Table of point defects in crystals that contain tungsten with change in volume per atom and distance to the site's neighbours

The table lists change in volume per atom and distance to the site's neighbours for 10 point defects in crystals that contain tungsten. I calculated all values with EAM in LAMMPS 22 Jul 2025.

| crystal | crystal structure | defect | change in volume (%) | mean distance to neighbours (Å) |
|---|---|---|---|---|
| Ta2WMo2 | I4mm | 10% Pb | 2.985 | 2.9030 |
| TaAl5CuW | P4/mmm | Ag-doped, cell of 32 atoms | 2.321 | 2.9123 |
| WMo2 | CdI2 type | 11.1% Zr | 0.856 | 2.7745 |
| WMo | Pmmm | 6.25% Zr | 0.741 | 2.7809 |
| Ta15W | Pm-3m | Zr-doped, cell of 32 atoms | 0.655 | 2.9022 |
| WMo4 | C2/m | 3.57% Ta | 0.317 | 2.7372 |
| WMo5 | P2/m | 16.7% Ta | 0.224 | 2.7356 |
| W | bcc | 3.12% Mo | 0.032 | 2.7403 |
| TaW | Cmmm | 25% Mo | −0.056 | 2.7921 |
| TaCo6W | P-6m2 | 16.7% Ni, +0.75% biaxial strain in the (0001) plane | −0.173 | 2.5546 |

Crystals with a larger change in volume per atom mostly have a larger distance to the site's neighbours too. WMo4 with 3.57% Ta and TaW with 25% Mo go against this. WMo4 with 3.57% Ta has the larger change in volume per atom (0.317 % against −0.056 %), yet its distance to the site's neighbours is smaller: 2.7372 Å against 2.7921 Å. The distance to the site's neighbours ranges from 2.5546 Å for TaCo6W with 16.7% Ni to 2.9123 Å for Ag-doped TaAl5CuW.